Calculated values of densities of states near the Fermi level: crystals of space group P-6m2 that contain carbon

Listed here are 9 crystals of space group P-6m2 that contain carbon together with their densities of states near the Fermi level, as calculated in CP2K 2026.2 at the rev-vdW-DF2 level. Before these calculations, the structures had been relaxed using PBE. The mean atomic mass is not a calculated result but follows directly from the formula.

| crystal | DOS within 0.2 eV of the Fermi level (states/eV per atom) | mean atomic mass (u) |
|---|---|---|
| Nb2MoCN2 | 0.31 | 53.63 |
| SiBC | 0.21 | 16.97 |
| GaBC | 0.26 | 30.85 |
| Zr4AlGeC2 | 0.36 | 61.07 |
| ZnBC | 0.22 | 29.40 |
| Ta4AlGeC2 | 0.40 | 105.93 |
| Sc4AlGeC2 | 0.41 | 37.93 |
| Hf4AlGeC2 | 0.36 | 104.70 |
| TaNbC2 | 0.45 | 74.47 |

- Of the crystals listed, TaNbC2 has the highest density of states near the Fermi level (0.45 states/eV per atom) and SiBC the lowest (0.21 states/eV per atom).
- There is a broad tendency for the mean atomic mass and the density of states near the Fermi level to rise together, with some exceptions.
- The tendency does not hold for Hf4AlGeC2 and Sc4AlGeC2. Although Hf4AlGeC2 has a higher mean atomic mass (104.70 u, against 37.93 u for Sc4AlGeC2), its density of states near the Fermi level of 0.36 states/eV per atom is lower than the 0.41 states/eV per atom of Sc4AlGeC2.
- The same departure is seen for Ta4AlGeC2 relative to TaNbC2, where Ta4AlGeC2 has the higher mean atomic mass (105.93 u against 74.47 u) and yet a density of states near the Fermi level that is lower (0.40 states/eV per atom versus 0.45 states/eV per atom).
- Among the 3 crystals that contain boron, the density of states near the Fermi level averages 0.23 states/eV per atom. Among the remaining crystals it averages 0.38 states/eV per atom.